The electron affinity, ionisation energy and minimum direct gap of films that contain oxygen

Below are calculated values of the electron affinity, ionisation energy and minimum direct gap for 10 films that contain oxygen. The method is LDA, and the program is CP2K. All structures had first been relaxed with r2SCAN.

| crystal | crystal structure | film | electron affinity (eV) | ionisation energy (eV) | minimum direct gap (eV) |
|---|---|---|---|---|---|
| GaAgO2(11-20) | R-3m | 7.5 Å | 4.987 | 5.63 | 0.6 |
| ZnSnO3(0001) | R-3 | 14.0 Å | 5.484 | 7.21 | 1.8 |
| La2ZnNiO6(11-20) | R-3 | 8.2 Å | 5.913 | 6.32 | 0.4 |
| MgO(110) | rock salt | 10.4 Å | 2.961 | 4.91 | 1.9 |
| V2O5(010) | Pmmn | 17.5 Å | 6.008 | 6.90 | 1.4 |
| MgTiO3(0001) | R-3 | 13.9 Å | 2.480 | 6.01 | 3.5 |
| CdHClO(11-20) | P6_3mc | 7.3 Å | 4.550 | 7.38 | 2.8 |
| LaCO(010) | C2/m | 7.9 Å | 1.957 | 4.78 | 3.0 |
| BSbO4(110) | I4_1/amd | 6.7 Å | 6.893 | 8.26 | 1.4 |
| ScInO3(0001) | R-3 | 14.3 Å | 3.727 | 6.54 | 2.8 |

Crystals with a larger electron affinity mostly have a smaller minimum direct gap. There are exceptions. Compare BSbO4(110) with La2ZnNiO6(11-20). The electron affinity is larger for BSbO4(110) (6.893 eV) than for La2ZnNiO6(11-20) (5.913 eV). Still, the minimum direct gap of BSbO4(110) is larger, at 1.4 eV against 0.4 eV. The electron affinity of BSbO4(110) is 6.893 eV, the largest in the table. The electron affinity of LaCO(010) is 1.957 eV, the smallest.